Below are formation energy, Poisson's ratio and mean nearest-neighbour distance of 16 crystals of space group P3m1 that contain oxygen. All values were calculated in MACE with MACE-MPA-0.

```
crystal       formation energy (eV/atom)  Poisson's ratio  mean nearest-neighbour distance (Å)
LaEuO3                           -3.2249           0.3416                               2.3997
ScAgSO                           -1.5199           0.3983                               2.2482
ZrHfSnO6                         -2.9004           0.3277                               2.2057
BaSr2Ti2SnO9                     -2.9544           0.2501                               2.1427
GaCuSO                           -0.8008           0.4293                               2.1399
Rb2KTa3O9                        -2.7494           0.3208                               2.1291
BaSr2Ti3O9                       -3.2704           0.2910                               2.0545
MgCdO2                           -1.9136           0.3522                               2.0457
Zn2HgO3                          -1.1003           0.3865                               2.0374
MgZn4Cd3O8                       -1.5196           0.3734                               2.0304
Zn2CdCuO4                        -1.1531           0.4011                               2.0194
MgZn5O6                          -1.7711           0.3560                               1.9995
Zn3CuO4                          -1.3010           0.3881                               1.9877
Mg4GeSnO8                        -2.3198           0.3345                               1.9277
LuScAl2O6                        -3.2751           0.2572                               1.9129
ScAlO3                           -3.2799           0.2522                               1.8927
```

Formation energy and Poisson's ratio tend to rise together. Rb2KTa3O9 is an exception: its formation energy is higher than that of LaEuO3 (-2.7494 eV/atom against -3.2249 eV/atom), yet its Poisson's ratio is lower (0.3208 against 0.3416). Another exception: BaSr2Ti2SnO9 exceeds BaSr2Ti3O9 in formation energy (-2.9544 eV/atom against -3.2704 eV/atom), while its Poisson's ratio of 0.2501 is lower than the 0.2910 of BaSr2Ti3O9. Averaged over the 3 crystals that contain copper, the Poisson's ratio is 0.4062. Over the others it is 0.3263. The Poisson's ratio is highest for GaCuSO (0.4293) and lowest for BaSr2Ti2SnO9 (0.2501).